# Overview of formation energy and band gap on the k-point mesh in crystals of space group Pmn2_1 that contain oxygen

The table lists the formation energy and band gap on the k-point mesh of 9 crystals of space group Pmn2_1 that contain oxygen, calculated with PBE+U in VASP. Zero stands for any gap under 0.1 eV.

| crystal | formation energy (eV/atom) | gap on the k-point mesh (eV) |
|---|---|---|
| CaHoMn2O6 | -2.799 | 0.0 |
| VMnAgO5 | -1.664 | 0.0 |
| SrHoMn2O6 | -2.757 | 0.0 |
| VTl5O4 | -1.238 | 0.0 |
| CoCu2SiO4 | -1.657 | 0.4 |
| KVCrO5 | -2.184 | 0.5 |
| NaYCr2O6 | -2.506 | 0.7 |
| LiVMnO5 | -2.043 | 0.8 |
| Na5MnO4 | -1.682 | 1.5 |

Sorting by formation energy does not produce any recognizable order in the band gap on the k-point mesh.

The calculations say nothing about whether all of these crystals can be made, and some of them exist only on paper.